The table lists the gap between filled and empty levels and maximum shift of a host atom of 9 point defects in crystals that contain cadmium, calculated with r2SCAN in VASP 6.6.1.

| crystal | crystal structure | defect | gap between filled and empty levels (eV) | max. shift of a host atom (Å) |
|---|---|---|---|---|
| CdSnAs2 | I-42d | As-on-Sn antisite, cell of 32 atoms | 0.00 | 0.085 |
| Mg3CdTeS3 | P3m1 | Te vacancy, cell of 31 atoms | 1.06 | 0.948 |
| ZnCd3S4 | Cm | S vacancy (site 1 of 4), cell of 31 atoms | 1.59 | 0.698 |
| Cd4Te2SeS | R3m | S-on-Se antisite, cell of 32 atoms | 0.47 | 0.103 |
| CdGeAs2 | I-42d | Ge-on-Cd antisite, cell of 32 atoms | 0.00 | 0.110 |
| MgZn4CdO6 | P3m1 | O vacancy (site 3 of 6), cell of 35 atoms | 0.94 | 0.331 |
| Zn2Cd4Se5S | P3m1 | Se vacancy (site 3 of 5), cell of 35 atoms | 1.39 | 0.595 |
| K4CdP2 | R-3m | K vacancy (9-fold site), cell of 27 atoms | 0.00 | 0.371 |
| Cd5HgS6 | P3m1 | Cd vacancy (site 3 of 5), cell of 35 atoms | 0.00 | 0.177 |

The largest and smallest values of maximum shift of a host atom are found for the Te vacancy in Mg3CdTeS3 (0.948 Å) and the As-on-Sn antisite in CdSnAs2 (0.085 Å) respectively. Crystals with a larger maximum shift of a host atom tend to have a larger gap between filled and empty levels as well, though not without exception. The tendency does not hold for the K vacancy in K4CdP2 and the S-on-Se antisite in Cd4Te2SeS. Although the K vacancy in K4CdP2 has a larger maximum shift of a host atom (0.371 Å against 0.103 Å), its gap between filled and empty levels is smaller (0.00 eV against 0.47 eV). Splitting the table, the 5 crystals that contain sulfur give a mean maximum shift of a host atom of 0.504 Å and the others a mean of 0.224 Å.